### Calculated bulk modulus, shear modulus, mean nearest-neighbour distance and band gap of crystals of four elements

Unnamed-code calculations with PBE give the bulk modulus, shear modulus, mean nearest-neighbour distance and band gap listed here for 11 crystals of four elements.

\begin{tabular}{lrrrrr}
\hline
crystal & structure & bulk modulus (GPa) & shear modulus (GPa) & mean nearest-neighbour distance (Å) & band gap (eV) \\
\hline
Li3AlGa2O6 & C2/m & 129 & 79 & 2.003 & 4.3 \\
LuYTa2O8 & C2 & 150 & 68 & 1.969 & 4.1 \\
KLaHf2O6 & Fm-3m & 164 & 93 & 2.242 & 2.5 \\
ScZn2Ga3O8 & R-3m & 160 & 72 & 2.014 & 2.4 \\
ZrHfGe2O8 & Pmmm & 192 & 97 & 1.989 & 1.0 \\
K4ZnAsP & R3m & 16 & 8 & 2.888 & 0.8 \\
Zr2PtSnS8 & C2/m & 36 & 23 & 2.483 & 0.6 \\
YAlIn2N4 & Cmmm & 172 & 90 & 2.217 & 0.3 \\
Ti2NiPdSi2 & P2\_1/m & 169 & 94 & 2.426 & 0.0 \\
Sr2SnSbP2 & P4mm & 43 & 22 & 2.677 & 0.0 \\
CdAg2GeSe4 & I-42m & 47 & 15 & 2.520 & 0.0 \\
\hline
\end{tabular}

The bulk modulus is highest for ZrHfGe2O8, at 192 GPa, and lowest for K4ZnAsP, at 16 GPa. A higher bulk modulus is mostly found in crystals whose shear modulus is higher. An exception: Zr2PtSnS8 has a higher shear modulus than CdAg2GeSe4 (23 GPa against 15 GPa), while its bulk modulus is lower (36 GPa against 47 GPa). Mean bulk modulus: 159 GPa for the 5 crystals that contain oxygen, 80 GPa for the rest.